**Exercise: mean nearest-neighbour distance and elastic constant C11 for a set of crystals that contain silicon**

We begin with a table of 14 crystals that contain silicon, giving the mean nearest-neighbour distance and elastic constant C11 of each as calculated with PET-OMat-S in the program UPET 0.3.1.

| crystal | structure | mean nearest-neighbour distance (Å) | C11 (GPa) |
|---|---|---|---|
| Si6Ge7Sn2C | P3m1 | 2.366 | 107 |
| Pd3PtSi4 | P4mm | 2.463 | 164 |
| HfTiSi | P4/nmm | 2.701 | 165 |
| TiCoPt3Si10 | R3m | 2.433 | 185 |
| Ti2VMoSi8 | P4/mmm | 2.603 | 204 |
| NbNiSi4 | R-3m | 2.375 | 211 |
| Si3GeSn2C4 | P3m1 | 2.032 | 231 |
| NiPd2WSi2 | P3m1 | 2.553 | 238 |
| VAlSiC | R3m | 2.167 | 246 |
| VCrSiC | R3m | 2.132 | 291 |
| InFe2Co4Si | R-3m | 2.394 | 302 |
| FeSi2 | P4/mmm | 2.353 | 318 |
| Ni2Ru2SiGe | P-6m2 | 2.426 | 341 |
| PdIr4Si | P-6m2 | 2.554 | 345 |

The mean nearest-neighbour distance does not follow the elastic constant C11 in any obvious way here. Of all the crystals listed, HfTiSi has the largest mean nearest-neighbour distance (2.701 Å) and Si3GeSn2C4 the smallest (2.032 Å).